## Calculated net spin moment per atom and density of states near the Fermi level for crystals that contain iron

For 11 crystals that contain iron I computed the net spin moment per atom and density of states near the Fermi level with PBE in VASP, and the results are collected in the table below. The crystal structures were relaxed beforehand with PBEsol. The mean atomic mass does not depend on the calculations at all, as it is fixed by the formula.

```
crystal      structure  net moment per atom (μB)  DOS within 0.2 eV of the Fermi level (states/eV per atom)  mean atomic mass (u)
FeCo              Cmmm                      2.16                                                      0.862                    57
Fe2CoNi         P4/mmm                      1.95                                                      1.187                    57
Fe3CoPd2          P3m1                      1.71                                                      1.080                    73
MnFe3Pd2Pt2       Pmmm                      1.67                                                      1.082                   103
FeCo2Pt           Pmmm                      1.59                                                      0.974                    92
FeCoNiPt          Pmmm                      1.40                                                      0.675                    92
Zn2Fe3Au         P-3m1                      1.20                                                      0.643                    83
BiFeO3             R3m                      0.61                                                      0.577                    63
FeAs         NiAs type                      0.44                                                      0.855                    65
TiFePb2O6       P4/mmm                      0.34                                                      0.182                    61
FeCoB2          P2_1/m                      0.26                                                      0.647                    34
```

On the whole, a larger net spin moment per atom goes along with a higher density of states near the Fermi level in this set. This does not hold for FeCo and MnFe3Pd2Pt2: the net spin moment per atom of FeCo is larger (2.16 μB compared with 1.67 μB), but its density of states near the Fermi level is lower, 0.862 states/eV per atom against 1.082 states/eV per atom. Of all the entries, Fe2CoNi shows the highest density of states near the Fermi level (1.187 states/eV per atom) and TiFePb2O6 the lowest (0.182 states/eV per atom).